Table of calculated outward shift of the neighbours, maximum shift of a host atom and defect formation energy for cadmium vacancies in crystals that contain selenium

The table below lists the outward shift of the neighbours, maximum shift of a host atom and defect formation energy of 13 cadmium vacancies in crystals that contain selenium, calculated at the PET-OMat-S+D3(BJ) level with UPET 0.3.1.

| crystal | crystal structure | defect | mean outward shift of neighbours (Å) | max. shift of a host atom (Å) | defect formation energy (eV) |
|---|---|---|---|---|---|
| Cd5Se2S3 | R3m | Cd vacancy (site 1 of 5), cell of 29 atoms | −0.19 | 0.5 | 3.65 |
| Cd2TeSe | R3m | Cd vacancy (next to 1 Se and 3 Te), cell of 27 atoms | −0.40 | 0.4 | 2.22 |
| Cd8Te6SeS | Pmm2 | Cd vacancy (next to 2 Se and 2 Te), cell of 31 atoms | −0.32 | 0.4 | 2.29 |
| ZnCd4TeSe4 | R3m | Cd vacancy (site 1 of 4), cell of 29 atoms | −0.38 | 0.4 | 1.73 |
| ZnCdHgSe3 | Imm2 | Cd vacancy, cell of 29 atoms | −0.32 | 0.4 | 2.74 |
| Cd3HgTe2Se2 | P3m1 | Cd vacancy (site 3 of 3), cell of 31 atoms | −0.24 | 0.4 | 2.27 |
| Cd6SeS5 | Cm | Cd vacancy (site 4 of 6), cell of 23 atoms | −0.22 | 0.4 | 3.66 |
| Ga2CdSe4 | I-4 | Cd vacancy, +3% biaxial strain in the (001) plane, cell of 34 atoms | −0.30 | 0.3 | 2.88 |
| Cd3Te2Se | P3m1 | Cd vacancy (next to 1 Se and 3 Te), cell of 23 atoms | −0.26 | 0.3 | 2.45 |
| Cd6Se5S | Cm | Cd vacancy (site 2 of 6), cell of 23 atoms | −0.15 | 0.3 | 3.48 |
| Cd4TeSeS2 | R3m | Cd vacancy (next to 1 S and 3 Se), cell of 31 atoms | −0.26 | 0.3 | 2.78 |
| Cd6TeSe2S3 | Cm | Cd vacancy (site 6 of 6), cell of 35 atoms | −0.21 | 0.3 | 3.05 |
| Zn2Cd2SeS3 | P3m1 | Cd vacancy (site 2 of 2), cell of 31 atoms | −0.15 | 0.2 | 3.58 |

A higher defect formation energy is mostly found in crystals whose outward shift of the neighbours is also larger. This trend does not hold for every pair, however. Of the Cd vacancy in Cd3HgTe2Se2 and the Cd vacancy in ZnCdHgSe3, the Cd vacancy in Cd3HgTe2Se2 has the larger outward shift of the neighbours (−0.24 Å against −0.32 Å), yet its defect formation energy (2.27 eV) is lower than that of the Cd vacancy in ZnCdHgSe3 (2.74 eV). For the 7 crystals that contain sulfur, the mean outward shift of the neighbours amounts to −0.21 Å, whereas the other crystals have a mean of −0.32 Å.